# Lattice parameter a and density computed for a set of crystals of space group Pm-3m that contain carbon

The lattice parameter a and density given here for 8 crystals of space group Pm-3m that contain carbon are results of PET-OMat-S calculations run in UPET. The mean atomic mass is given by the composition and needs no calculation.

```
crystal  a (Å)  density (g/cm³)  mean atomic mass (u)
Gd3AlC    4.94              7.1                   102
Lu3InC    4.78              9.9                   130
Zr4CN3    4.62              7.0                    52
Hf4CN3    4.56             13.4                    96
Ta3VC4    4.42             12.3                    80
Ti4CN3    4.27              5.2                    31
Ru4C      4.00             10.8                    83
AlNi3C    3.76              6.7                    43
```

A higher mean atomic mass mostly goes with a larger lattice parameter a in this table. The tendency does not hold for Ru4C and Zr4CN3. Although Ru4C has a higher mean atomic mass, 83 u against 52 u, its lattice parameter a of 4.00 Å is smaller than the 4.62 Å of Zr4CN3. The values of lattice parameter a span from 4.94 Å for Gd3AlC down to 3.76 Å for AlNi3C.